## Calculated outward shift of the neighbours and maximum shift of a host atom: selenium vacancies

Let me start with what is in the table: 9 selenium vacancies and their outward shift of the neighbours and maximum shift of a host atom, each value from a UPET 0.3.1 calculation with PET-OMat-S+D3(BJ).

```
crystal,crystal structure,defect,mean outward shift of neighbours (Å),max. shift of a host atom (Å)
Mo2TeSe3,P3m1,"Se vacancy (site 1 of 3), cell of 23 atoms",-0.01,0.05
WSeS,Pm,"Se vacancy (site 3 of 4), cell of 23 atoms",-0.06,0.08
CuBiSeO,P4/nmm,"Se vacancy, cell of 31 atoms",-0.34,0.35
ZrSnSe4,P-3m1,"Se vacancy (site 1 of 4), cell of 35 atoms",0.07,0.54
Al2Se5,C2/m,"Se vacancy (3-fold site), cell of 41 atoms",-0.17,0.27
WMo3Se8,P-6m2,"Se vacancy (site 3 of 4), cell of 35 atoms",0.01,0.08
WMoSe3S,P3m1,"Se vacancy (site 1 of 3), cell of 23 atoms",0.00,0.05
Ga2TeSe,P6_3mc,"Se vacancy, cell of 31 atoms",-0.14,0.44
W3MoSeS7,P3m1,"Se vacancy, cell of 47 atoms",-0.01,0.04
```

- If we look down the maximum shift of a host atom column, the Se vacancy in ZrSnSe4 has the largest maximum shift of a host atom, 0.54 Å, while the Se vacancy in W3MoSeS7 has the smallest maximum shift of a host atom, 0.04 Å.
- As for outward shift of the neighbours and maximum shift of a host atom, I can't see a clear link between them in these numbers.
- On average, the 4 crystals that contain molybdenum come to a maximum shift of a host atom of 0.06 Å, while the remaining crystals average 0.34 Å.